Values of minimum direct gaps for 12 crystals that contain aluminium. They were calculated in GPAW with PBEsol+D3. Geometries were not relaxed here. They were taken from a relaxation with PBEsol. Mean atomic mass comes from the formula alone, not from the calculations.

| crystal | mean atomic mass (u) | minimum direct gap (eV) |
|---|---|---|
| AlIn4N5 (C2/m) | 56 | 0.8 |
| AlGaIn2S6 (R3) | 52 | 1.2 |
| AlGaAsP (Pmc2_1) | 51 | 1.2 |
| Al3BAs4 (Amm2) | 49 | 0.4 |
| Al3InP4 (P-4m2) | 40 | 1.5 |
| Al3InCd2O8 (Cm) | 39 | 1.3 |
| AlGaS3 (C2/m) | 39 | 0.8 |
| Al2GaInO6 (R3) | 33 | 3.1 |
| Al2GaN3 (Cm) | 28 | 3.4 |
| MgAlGaO4 (Imma) | 26 | 4.0 |
| AlF3 (R-3c) | 21 | 7.7 |
| AlN (wurtzite) | 20 | 4.1 |

The largest minimum direct gap is that of AlF3, at 7.7 eV. The smallest minimum direct gap is that of Al3BAs4, at 0.4 eV. Minimum direct gap and mean atomic mass tend to move in opposite directions. Where the minimum direct gap is larger, the mean atomic mass is mostly lower. AlGaIn2S6 goes against this: its minimum direct gap is larger than that of Al3BAs4 (1.2 eV against 0.4 eV), yet its mean atomic mass is higher (52 u against 49 u).